Results for point defects in crystals that contain indium: change in volume per atom and distance to the site's neighbours

The following table contains calculated change in volume per atom and distance to the site's neighbours for 9 point defects in crystals that contain indium. The calculations were done with PBEsol in the unnamed code.

| crystal | crystal structure | defect | change in volume (%) | mean distance to neighbours (Å) |
|---|---|---|---|---|
| In2Si2O7 | C2/m | Zn-doped, cell of 33 atoms | −1.18 | 2.113 |
| AlInP2 | P3m1 | Ga-doped, cell of 36 atoms | −0.05 | 2.402 |
| AlIn5Sb6 | Pmm2 | Si-doped, cell of 24 atoms | −2.49 | 2.541 |
| In3AgP2Te2 | P-4m2 | 12.5% Ge | 0.39 | 2.587 |
| InNi | CsCl type | Zn-doped, cell of 32 atoms | −1.33 | 2.607 |
| InCuSe2 | R3m | Cd-doped, cell of 28 atoms | −0.38 | 2.640 |
| In7As5P2 | R3m | 20% Ge | 0.25 | 2.666 |
| Ga3InAs4 | P-43m | Pb-doped, cell of 32 atoms | 1.63 | 2.717 |
| InCuTe2 | I-42d | Ag-doped, cell of 32 atoms | 1.41 | 2.721 |

Ag-doped InCuTe2 has the largest distance to the site's neighbours in the table, at 2.721 Å, while the smallest distance to the site's neighbours, 2.113 Å, belongs to Zn-doped In2Si2O7. There is a general tendency for the distance to the site's neighbours to be larger when the change in volume per atom is larger. This does not hold for Ga-doped AlInP2 and Zn-doped InNi. Although the change in volume per atom of Ga-doped AlInP2 is larger (−0.05 % compared with −1.33 %), its distance to the site's neighbours of 2.402 Å is smaller than the 2.607 Å of Zn-doped InNi. Likewise, Zn-doped In2Si2O7 does not follow the trend when compared with Si-doped AlIn5Sb6. With a change in volume per atom of −1.18 %, Zn-doped In2Si2O7 exceeds the −2.49 % of Si-doped AlIn5Sb6, while its distance to the site's neighbours (2.113 Å) is smaller than the 2.541 Å found for Si-doped AlIn5Sb6.